For 17 crystals of two elements, minimum direct gaps were calculated with LDA in Elk. The table sums up what came out. We did not relax the structures in this step. That had already been done with PBEsol. The average atomic mass needs no calculation of this kind, since the formula fixes it.

```json
[
  {"crystal": "GeS", "structure": "R3m", "mean atomic mass (u)": 52.34, "minimum direct gap (eV)": 0.3},
  {"crystal": "RuSi", "structure": "P2_13", "mean atomic mass (u)": 64.58, "minimum direct gap (eV)": 0.3},
  {"crystal": "CuCl", "structure": "zinc blende", "mean atomic mass (u)": 49.50, "minimum direct gap (eV)": 0.5},
  {"crystal": "LiS", "structure": "P6_3/mmc", "mean atomic mass (u)": 19.50, "minimum direct gap (eV)": 1.0},
  {"crystal": "Li3Sb", "structure": "P6_3/mmc", "mean atomic mass (u)": 35.65, "minimum direct gap (eV)": 1.8},
  {"crystal": "CsH", "structure": "rock salt", "mean atomic mass (u)": 66.96, "minimum direct gap (eV)": 1.9},
  {"crystal": "TiO2", "structure": "P4_2/nmc", "mean atomic mass (u)": 26.62, "minimum direct gap (eV)": 2.4},
  {"crystal": "Ta2O5", "structure": "Cmmm", "mean atomic mass (u)": 63.13, "minimum direct gap (eV)": 2.7},
  {"crystal": "AgCl", "structure": "rock salt", "mean atomic mass (u)": 71.66, "minimum direct gap (eV)": 3.0},
  {"crystal": "Li2Se", "structure": "antifluorite", "mean atomic mass (u)": 30.95, "minimum direct gap (eV)": 3.3},
  {"crystal": "KI", "structure": "CsCl type", "mean atomic mass (u)": 83.00, "minimum direct gap (eV)": 3.5},
  {"crystal": "CaO", "structure": "rock salt", "mean atomic mass (u)": 28.04, "minimum direct gap (eV)": 3.8},
  {"crystal": "Li2S", "structure": "antifluorite", "mean atomic mass (u)": 15.31, "minimum direct gap (eV)": 4.2},
  {"crystal": "HfO2", "structure": "P4_2/nmc", "mean atomic mass (u)": 70.16, "minimum direct gap (eV)": 4.6},
  {"crystal": "MgO", "structure": "rock salt", "mean atomic mass (u)": 20.15, "minimum direct gap (eV)": 4.6},
  {"crystal": "SrCl2", "structure": "Pnnm", "mean atomic mass (u)": 52.84, "minimum direct gap (eV)": 5.0},
  {"crystal": "BeO", "structure": "zinc blende", "mean atomic mass (u)": 12.51, "minimum direct gap (eV)": 7.5}
]
```

There is no obvious pattern connecting minimum direct gap with mean atomic mass in the table. For minimum direct gap, the mean is 4.3 eV across the 6 crystals that contain oxygen and 2.3 eV across the others.